Maximum atomic spin moment and maximum gap near the Fermi level computed for point defects in crystals that contain oxygen

The maximum atomic spin moment and maximum gap near the Fermi level of 16 point defects in crystals that contain oxygen are given in the table. All of them were obtained from calculations with revTPSS in VASP 6.6.1. The structures were not relaxed with the same method. That step had been done with r2SCAN beforehand.

```
crystal     crystal structure                                      defect  max. spin moment of an atom (μB)  max. gap near the Fermi level (eV)
SnSe2O6                  Pa-3                  Al-doped, cell of 36 atoms                             0.088                               3.362
K2WO4                    C2/m                  Nb-doped, cell of 28 atoms                             0.568                               4.162
Sc2AlGaO6                  Cm                                      25% Mg                             0.523                               2.718
SiO2                   P3_221                  Fe-doped, cell of 27 atoms                             3.118                               2.584
Mg5ZnO6                  C2/m                                      20% Cu                             0.607                               1.368
SrSiO3                   C2/c                  In-doped, cell of 30 atoms                             0.156                               3.928
Al2O3                    C2/m                  Pb-doped, cell of 30 atoms                             0.298                               2.699
SrHfO3                   Cmcm                                     4.17% N                             0.497                               2.539
Cr2CoO4                spinel                Co vacancy, cell of 27 atoms                             2.643                               0.817
Mg4SiSnO8               F-43m                Mg vacancy, cell of 27 atoms                             0.415                               2.478
Sc2AsPO8                I-4m2  Sc vacancy (site 1 of 2), cell of 35 atoms                             0.401                               3.652
MnH4Cl2O2                C2/m                  Br-doped, cell of 36 atoms                             4.465                               2.160
ZnAl4CdO8               F-43m                Al vacancy, cell of 27 atoms                             0.443                               2.547
Ti2SnPb3O9               P4mm            H interstitial, cell of 31 atoms                             0.235                               0.205
SnSiO4                   P2_1                  Bi-doped, cell of 24 atoms                             0.184                               1.921
TaAgO3                   R-3c                Ta vacancy, cell of 39 atoms                             0.339                               1.476
```

The maximum atomic spin moment is largest for Br-doped MnH4Cl2O2 (4.465 μB) and smallest for Al-doped SnSe2O6 (0.088 μB). Knowing the maximum gap near the Fermi level of a crystal here tells you little about its maximum atomic spin moment. A similar maximum gap near the Fermi level does not guarantee a similar maximum atomic spin moment. Fe-doped SiO2 and SrHfO3 with 4.17% N sit at 2.584 eV and 2.539 eV, yet their maximum atomic spin moment values are 3.118 μB and 0.497 μB.